**Calculated ionisation energy, electron affinity and band gap for films with (100) faces that contain oxygen**

This page lists the ionisation energy, electron affinity and band gap of 10 films with (100) faces that contain oxygen. I calculated all values with LDA in GPAW. Structure relaxation was done earlier with PBE, and I kept those structures here.

```
crystal,crystal structure,film,ionisation energy (eV),electron affinity (eV),band gap (eV)
AlGaWO6(100),P-42_1m,9.2 Å,7.9,6.56,1.30
TiO2(100),P4_2/mnm,11.6 Å,7.9,5.96,1.98
Ga2O3(100),C2/m,18.2 Å,7.4,5.51,1.88
SiO2(100),P4_12_12,10.2 Å,7.4,5.15,2.22
CO2(100),P4_12_12,4.1 Å,7.9,3.28,4.65
Al2O3(100),C2/m,5.8 Å,7.3,3.17,4.14
ZrHfO4(100),Pmmn,7.2 Å,6.3,2.82,3.50
HfO2(100),P4_2/nmc,10.8 Å,6.2,2.48,3.72
Li2SO4(100),P2_1/c,8.1 Å,7.5,1.67,5.79
BeO(100),P4_2/mnm,4.6 Å,6.6,0.63,6.01
```

Of all entries, BeO(100) has the largest band gap, at 6.01 eV, and AlGaWO6(100) has the smallest, at 1.30 eV. I see a general tendency for a larger electron affinity to go with a smaller band gap. CO2(100) does not fit the trend. Compared with ZrHfO4(100), its electron affinity is larger (3.28 eV against 2.82 eV), while its band gap is larger (4.65 eV against 3.50 eV).